This table holds calculated elastic constant C33, elastic constant C13 and elastic constant C11 for 10 crystals of four elements. The calculations used MACE-MPA-0+D3(BJ) and were run in MACE. I note that some of these crystals exist only on paper, and the calculations do not tell whether they can be made.

<table>
<tr><th>crystal</th><th>structure</th><th>C33 (GPa)</th><th>C13 (GPa)</th><th>C11 (GPa)</th></tr>
<tr><td>Ca2TiSnO6</td><td>P4/mmm</td><td>329</td><td>98.12</td><td>304</td></tr>
<tr><td>YSc3B4O12</td><td>R32</td><td>186</td><td>88.87</td><td>270</td></tr>
<tr><td>CaTi3Pb2O9</td><td>P4mm</td><td>68</td><td>74.97</td><td>263</td></tr>
<tr><td>AlFeBi2O6</td><td>R3</td><td>165</td><td>44.72</td><td>231</td></tr>
<tr><td>Sr2ZrPbO6</td><td>P4/mmm</td><td>275</td><td>68.48</td><td>229</td></tr>
<tr><td>ZrHf4Ti3S16</td><td>P-3m1</td><td>36</td><td>10.40</td><td>153</td></tr>
<tr><td>NaAgCO3</td><td>P6_3/mmc</td><td>44</td><td>26.18</td><td>126</td></tr>
<tr><td>Mg2Zn4Se5S</td><td>P3m1</td><td>112</td><td>37.66</td><td>90</td></tr>
<tr><td>CaCu2GeTe4</td><td>I-4</td><td>46</td><td>41.15</td><td>47</td></tr>
<tr><td>SbAsI3Cl3</td><td>P3</td><td>10</td><td>4.24</td><td>14</td></tr>
</table>

Where the elastic constant C13 is higher, the elastic constant C33 is mostly higher too. The tendency does not hold for CaTi3Pb2O9 and AlFeBi2O6. With 74.97 GPa against 44.72 GPa, CaTi3Pb2O9 has the higher elastic constant C13, but its elastic constant C33, 68 GPa, is lower than that of AlFeBi2O6, 165 GPa.

In this set, Ca2TiSnO6 has the highest elastic constant C13 and SbAsI3Cl3 the lowest elastic constant C13, with values of 98.12 GPa and 4.24 GPa. Averaged over the 6 crystals that contain oxygen, the elastic constant C13 is 66.89 GPa. For the rest it is 23.36 GPa.